**Volume per atom and formation energy of crystals of space group P-62m**

The volume per atom and formation energy of 10 crystals of space group P-62m in this table come from SCAN calculations in VASP 6.6.1. The mean atomic mass is not a calculated result. It follows from the formula.

```
crystal      volume per atom (Å³)  formation energy (eV/atom)  mean atomic mass (u)
Ta6As5P                     16.77                       −0.61                   124
TaN                         11.27                       −1.31                    97
Mg4AsBr5                    28.57                       −1.43                    57
LiY3Se2S3                   34.42                       −1.75                    59
TaP                         17.59                       −0.33                   106
Nb6As5P                     17.27                       −0.79                    80
LiY3Te2S3                   38.50                       −1.55                    69
Mg4AsBr3Cl2                 26.21                       −1.54                    48
Hf6FeSb2                    19.92                       −0.46                   152
TaAs                        19.53                        0.08                   128
```

The formation energy is highest for TaAs, at 0.08 eV/atom, and lowest for LiY3Se2S3, at −1.75 eV/atom. Crystals with a higher formation energy mostly have a higher mean atomic mass as well. Mg4AsBr5 does not fit this trend. Its formation energy is higher than that of LiY3Te2S3 (−1.43 eV/atom against −1.55 eV/atom), yet its mean atomic mass is lower (57 u against 69 u). Down one group the formation energy rises steadily, as the series TaN −1.31 eV/atom, TaP −0.33 eV/atom, TaAs 0.08 eV/atom shows. 4 crystals here contain tantalum. Their formation energy averages −0.54 eV/atom, against −1.25 eV/atom for the others.

These results say nothing about whether every listed crystal can be made, and some have never existed outside of paper.